For 14 point defects in crystals that contain germanium, this entry gives gap between filled and empty levels and defect formation energy as obtained from r2SCAN calculations in the unnamed plane-wave code.

| crystal | crystal structure | defect | gap between filled and empty levels (eV) | defect formation energy (eV) |
|---|---|---|---|---|
| Ru4Si3Ge | R3 | Ge-on-Si antisite, cell of 32 atoms | 0.26 | 0.834 |
| Sr3GeO5 | P-43m | O interstitial, cell of 37 atoms | 3.03 | -0.214 |
| Si9GeSn2 | P31m | Cu interstitial, cell of 37 atoms | 0.00 | 1.457 |
| SiGe9 | I-4 | Ge-on-Si antisite, cell of 40 atoms | 0.53 | -0.029 |
| Si2GeO6 | C2 | O vacancy (site 3 of 3), cell of 53 atoms | 5.06 | 5.583 |
| HfNiGe | half-Heusler | Ni vacancy, cell of 23 atoms | 0.23 | 1.689 |
| SiGe4SnN8 | I-4 | Ge vacancy, cell of 27 atoms | 0.52 | 7.731 |
| Ge3Sn | Pmn2_1 | Sn interstitial, cell of 33 atoms | 0.00 | 2.923 |
| Cu2GeSe3 | Cc | Cu vacancy (site 1 of 2), cell of 35 atoms | 0.00 | 0.336 |
| ZrGeTe4 | Cmc2_1 | Te vacancy (site 1 of 4), cell of 35 atoms | 0.76 | 0.613 |
| SiGe3O8 | C2 | Ge vacancy (site 2 of 2), cell of 23 atoms | 1.57 | 11.964 |
| NiRuSiGe | P2_1 | Si-on-Ge antisite, cell of 32 atoms | 0.00 | -0.705 |
| Ge4Se7S | C2 | S-on-Se antisite (site 3 of 4), cell of 36 atoms | 2.11 | -0.142 |
| ZrSi2Ge2SnN8 | Pm | Si-on-Ge antisite (site 2 of 2), cell of 28 atoms | 2.45 | -2.340 |

The defect formation energy ranges from -2.340 eV for the Si-on-Ge antisite in ZrSi2Ge2SnN8 to 11.964 eV for the Ge vacancy in SiGe3O8. No clear relation between defect formation energy and gap between filled and empty levels appears in this table.